Below are the mean nearest-neighbour distance and formation energy of 11 crystals of space group Amm2. They were calculated, not measured. The method was optB88-vdW, and the program was CP2K.

| crystal | mean nearest-neighbour distance (Å) | formation energy (eV/atom) |
|---|---|---|
| Ta2Mo2Si5Ge3 | 2.679 | -0.1058 |
| V2Mo2Si5Ge3 | 2.607 | -0.1061 |
| Nb2Mo2Si5Ge3 | 2.682 | -0.1485 |
| YIrC2 | 1.873 | -0.3912 |
| La2AlSi | 2.905 | -0.5938 |
| InAuBrCl | 2.536 | -0.6065 |
| Ti4Te3SeC2 | 2.372 | -0.6372 |
| Ti4TeSe3C2 | 2.327 | -0.7248 |
| Zr3HfC3N | 2.318 | -1.3662 |
| K2PdBr3Cl | 2.657 | -1.5051 |
| La2I3Cl3 | 3.057 | -2.3183 |

No crystal in the table exceeds the formation energy of Ta2Mo2Si5Ge3, which is -0.1058 eV/atom. None falls below that of La2I3Cl3, which is -2.3183 eV/atom. A crystal's formation energy gives no clear hint of its mean nearest-neighbour distance in this set. Taken together, the 3 crystals that contain chlorine average -1.4766 eV/atom in formation energy. The remaining crystals average -0.5092 eV/atom. Down the group, the formation energy neither rises nor falls all the way: V2Mo2Si5Ge3 -0.1061 eV/atom, Nb2Mo2Si5Ge3 -0.1485 eV/atom, Ta2Mo2Si5Ge3 -0.1058 eV/atom.